# Crystals of four elements compared by band gap on the k-point mesh and net spin moment per atom outside the frozen 4f shells

Here we collect calculated band gap on the k-point mesh and net spin moment per atom outside the frozen 4f shells for 6 crystals of four elements. The calculations used r2SCAN and were run in VASP. We took the structures as relaxed with PBE+U and did not relax them again. Gaps under 0.1 eV are given as zero. The mean atomic mass in the table is not a result of the calculations. It follows directly from the formula.

| crystal | gap on the k-point mesh (eV) | mean atomic mass (u) | net moment per atom, without frozen 4f (μB) |
|---|---|---|---|
| Na3ErV2O8 (P2_1/c) | 3.7 | 33.29 | 0.0 |
| Ca3NdMn2O8 (P4mm) | 0.0 | 35.88 | 0.5 |
| LiTbMn6O8 (R3) | 0.6 | 38.97 | 0.0 |
| DyYFe2O6 (Pmc2_1) | 1.8 | 45.91 | 0.0 |
| Sr3DyMn2O8 (Amm2) | 0.0 | 47.37 | 0.5 |
| SrSm3Ni2O8 (Amm2) | 0.6 | 56.01 | 0.2 |

The band gap on the k-point mesh and the net spin moment per atom outside the frozen 4f shells tend to move in opposite directions here: a larger band gap on the k-point mesh usually comes with a smaller net spin moment per atom outside the frozen 4f shells.